# Table of computed lattice parameter c and minimum direct gap for crystals of space group I4_1md that contain oxygen

This table gives calculated values of the lattice parameter c and minimum direct gap for 8 crystals of space group I4_1md that contain oxygen. The calculations used PBEsol and were carried out in the unnamed code.

| crystal | c (Å) | minimum direct gap (eV) |
|---|---|---|
| HfSnO4 | 6.443 | 2.2 |
| ZrTiO4 | 6.187 | 2.5 |
| TiSnO4 | 6.175 | 1.7 |
| HfTiO4 | 6.152 | 2.6 |
| GeSnO4 | 6.098 | 1.1 |
| WSiO4 | 6.025 | 0.3 |
| SnSiO4 | 5.905 | 2.4 |
| SiGeO4 | 5.568 | 3.0 |

The minimum direct gap ranges from 0.3 eV for WSiO4 to 3.0 eV for SiGeO4. In the present set, the minimum direct gap offers no clear indication of the lattice parameter c.